### Computed surface energy and electron affinity for films with (11-20) faces that contain oxygen

The following table presents calculated values of the surface energy and electron affinity for 9 films with (11-20) faces that contain oxygen. The calculations were performed in VASP with PBEsol.

```
crystal           crystal structure   film  surface energy (J/m²)  electron affinity (eV)
CsClO3(11-20)                   R3m  6.3 Å                    0.1                     1.0
BaHfO2(11-20)                   R3m  5.5 Å                    0.2                     2.2
Cs2O(11-20)                    R-3m  6.2 Å                    0.2                     1.6
HfTeO(11-20)                   P3m1  7.1 Å                    0.4                     4.2
TiAlBi2O6(11-20)                R-3  5.5 Å                    0.6                     3.5
AlInCu2O4(11-20)              P-3m1  7.7 Å                    0.8                     4.2
AlAgO2(11-20)              P6_3/mmc  5.8 Å                    1.3                     3.8
MgZnCdO3(11-20)                P3m1  6.2 Å                    1.4                     4.2
AlGaO3(11-20)                   R3m  7.7 Å                    1.6                     4.6
```

The largest electron affinity in the table belongs to AlGaO3(11-20), at 4.6 eV, while the smallest is that of CsClO3(11-20), at 1.0 eV. Crystals with a larger electron affinity tend to have a higher surface energy as well, although the relation is not strict.

Compared with AlAgO2(11-20), HfTeO(11-20) has the larger electron affinity (4.2 eV against 3.8 eV) and nevertheless the lower surface energy (0.4 J/m² against 1.3 J/m²), contrary to the tendency. Separating the 4 crystals that contain aluminium from the remainder gives mean values of the electron affinity of 4.0 eV and 2.6 eV, respectively.